We calculate mean nearest-neighbour distance and density for 10 crystals of space group Pm with PET-MAD-S 1.6, running UPET 0.3.1, and list the results below. The column of mean atomic mass comes from the chemical formula alone.

```
crystal      mean nearest-neighbour distance (Å)  mean atomic mass (u)  density (g/cm³)
CuAg5Bi2                                   2.844                 127.6            10.64
Ga2InAuSb4                                 2.674                 117.3             6.42
Hg8Te3Se3S2                                2.665                 143.0             7.69
AlIn5As5P                                  2.564                  83.9             5.17
HfTa3Si2Ge2                                2.541                 115.3            11.97
ZnCd3S4                                    2.449                  66.4             4.63
Ni4Si3Ge                                   2.281                  49.0             6.62
ScRh6Se2C2                                 2.127                  76.8             8.81
ScAl2InN4                                  1.943                  33.7             4.43
YAlGa2N4                                   1.941                  38.9             5.11
```

The table shows the mean nearest-neighbour distance mostly following the mean atomic mass: higher mean atomic mass, larger mean nearest-neighbour distance. Hg8Te3Se3S2 and CuAg5Bi2 do not fit the tendency. With the higher mean atomic mass (143.0 u against 127.6 u), Hg8Te3Se3S2 still has the smaller mean nearest-neighbour distance (2.665 Å against 2.844 Å). The mean nearest-neighbour distance spans from 1.941 Å for YAlGa2N4 to 2.844 Å for CuAg5Bi2.